# Maximum zone-centre phonon frequency without LO shift and volume per atom calculated for crystals that contain barium

Here we turn to 11 crystals that contain barium, whose maximum zone-centre phonon frequency without LO shift and volume per atom were calculated with PBE+D3(BJ). All calculations were made in CP2K 2026.2, and the table below sets out the results.

| crystal | structure | max. phonon at Γ, no LO shift (cm⁻¹) | volume per atom (Å³) |
|---|---|---|---|
| BaB6 | Pm-3m | 1141.66 | 10.989 |
| Ba5Ge3H | I4/mcm | 748.02 | 33.702 |
| BaCaO2 | R-3m | 533.30 | 25.579 |
| Ba3Si2 | P4_32_12 | 343.45 | 32.844 |
| BaO | P4/nmm | 261.98 | 21.461 |
| BaBiS2Br | I4mm | 258.05 | 31.967 |
| K2BaS2 | P-3m1 | 203.47 | 32.505 |
| Ba3Si | P6_3/mcm | 193.69 | 55.013 |
| Ba3Ge2 | P4_32_12 | 178.13 | 34.803 |
| BaBiSe2Br | I4mm | 174.97 | 35.150 |
| Ba2AgSb | Heusler | 96.49 | 34.936 |

As a broad tendency, the crystals with the higher maximum zone-centre phonon frequency without LO shift are those with the smaller volume per atom, but the tendency admits exceptions. Ba5Ge3H is an exception: its maximum zone-centre phonon frequency without LO shift is higher than that of BaO (748.02 cm⁻¹ against 261.98 cm⁻¹), yet its volume per atom is larger, 33.702 Å³ against 21.461 Å³.